Calculated mean nearest-neighbour distance and ionisation energy for films with (100) faces

Below you'll find 8 films with (100) faces with their mean nearest-neighbour distance and ionisation energy. These are calculated values. The method was PBEsol, run in GPAW 26.7.0.

```
crystal	crystal structure	film	mean nearest-neighbour distance (Å)	ionisation energy (eV)
HfTiO4(100)	P2_1	14.6 Å	1.960	7.3
SiO2(100)	I4_1/amd	7.0 Å	1.708	7.2
GaIn2Sb3(100)	Imm2	4.5 Å	2.673	4.8
Ga2InSbAs2(100)	Imm2	8.4 Å	2.515	4.8
BaHfTe3(100)	Pnma	4.0 Å	2.894	4.6
GeTe(100)	–	12 Å, Ge at the surface	2.748	4.2
CeFeSi(100)	P4/nmm	4.0 Å	2.178	3.3
Sr4BiSb(100)	I4mm	5.0 Å	3.280	2.4
```

Mean nearest-neighbour distance and ionisation energy mostly move in opposite directions. Where the mean nearest-neighbour distance is larger, the ionisation energy is usually lower. Compare GaIn2Sb3(100) with CeFeSi(100). GaIn2Sb3(100) has the larger mean nearest-neighbour distance of the two, 2.673 Å against 2.178 Å. Its ionisation energy is still higher, 4.8 eV against 3.3 eV. The largest mean nearest-neighbour distance belongs to Sr4BiSb(100), with 3.280 Å. The smallest belongs to SiO2(100), with 1.708 Å.